The table lists the outward shift of the neighbours and defect formation energy of 14 point defects in crystals that contain zirconium. All values were calculated with PET-OMat-S in UPET 0.3.1.

| crystal | crystal structure | defect | mean outward shift of neighbours (Å) | defect formation energy (eV) |
|---|---|---|---|---|
| Zr2VN3 | P-3m1 | Zr-on-V antisite, cell of 24 atoms | 0.06 | -1.31 |
| ZrTiSi4 | F222 | Si vacancy (next to 9 Si, 2 Ti and 3 Zr), cell of 35 atoms | -0.01 | 2.12 |
| ZrSn2S6 | – | Sn vacancy, sheet, cell of 26 atoms | -0.36 | 2.94 |
| BaSrZrHfO6 | P4/mmm | Sr vacancy (site 1 of 2), cell of 39 atoms | 0.09 | 7.80 |
| ZrZn2 | cubic Laves | Zr vacancy, cell of 23 atoms | -0.01 | 1.31 |
| ZrHfN2 | P-6m2 | N vacancy, cell of 35 atoms | 0.02 | 3.43 |
| ZrCuSiAs | P4/nmm | Cu-on-Si antisite, cell of 32 atoms | 0.00 | 1.05 |
| ZrMoTe8 | P422 | Mo vacancy, cell of 39 atoms | -0.10 | 1.60 |
| CaZrCo4Si4 | C2/m | Si vacancy (site 1 of 2), cell of 29 atoms | -0.05 | 3.47 |
| ZrN | Cmcm | N vacancy, +2.25% biaxial strain in the (10-10) plane, cell of 31 atoms | 0.04 | -0.03 |
| Zr3HfO8 | Pmm2 | Hf-on-Zr antisite (site 2 of 2), cell of 24 atoms | -0.01 | -0.26 |
| Zr3Sn | Fm-3m | Zr-on-Sn antisite, cell of 32 atoms | 0.01 | 0.23 |
| Zr2TiTe6 | – | Te vacancy (next to 2 Ti and 1 Zr), sheet, cell of 26 atoms | 0.36 | 1.68 |
| ZrHf3O8 | P2/m | Hf vacancy (site 2 of 2), cell of 23 atoms | 0.21 | 17.02 |

Sorting by defect formation energy does not sort the outward shift of the neighbours in any clear way. The 3 crystals that contain oxygen have a mean defect formation energy of 8.19 eV. The rest average 1.50 eV. Top of the range in defect formation energy: the Hf vacancy in ZrHf3O8, 17.02 eV. Bottom: the Zr-on-V antisite in Zr2VN3, -1.31 eV. All defects are taken as neutral. Defect energies refer to exchange of atoms with the pure elements.